Table of minimum direct gaps for crystals that contain tellurium

The table below gives the minimum direct gaps of 7 crystals that contain tellurium, calculated with HISS in the unnamed code. All crystal structures were relaxed beforehand with r2SCAN. The mean atomic mass requires no calculation, being determined by the formula.

```
crystal              mean atomic mass (u)  minimum direct gap (eV)
Mg4Te3Se (P-4m2)                    69.87                    3.386
Zn3Te2Se (Imm2)                     88.39                    2.458
ZnCdTe2 (P3m1)                     108.25                    1.996
Cd3Te2Se (Imm2)                    111.90                    1.712
MgPb2Te2Se (I4/mmm)                128.81                    1.663
Zn2CdHgTe4 (R3m)                   119.27                    1.376
PbTe (NiAs type)                   167.40                    0.610
```

- Crystals with a larger minimum direct gap tend to have a lower mean atomic mass.
- Compare MgPb2Te2Se with Zn2CdHgTe4: the minimum direct gap is 1.663 eV for MgPb2Te2Se and 1.376 eV for Zn2CdHgTe4, so larger for MgPb2Te2Se, whereas the mean atomic mass of MgPb2Te2Se, 128.81 u, is higher than that of Zn2CdHgTe4, 119.27 u.
- The largest minimum direct gap in the table belongs to Mg4Te3Se, at 3.386 eV, and the smallest to PbTe, at 0.610 eV.
- The 4 crystals that contain selenium have a mean minimum direct gap of 2.305 eV, against 1.327 eV for the rest.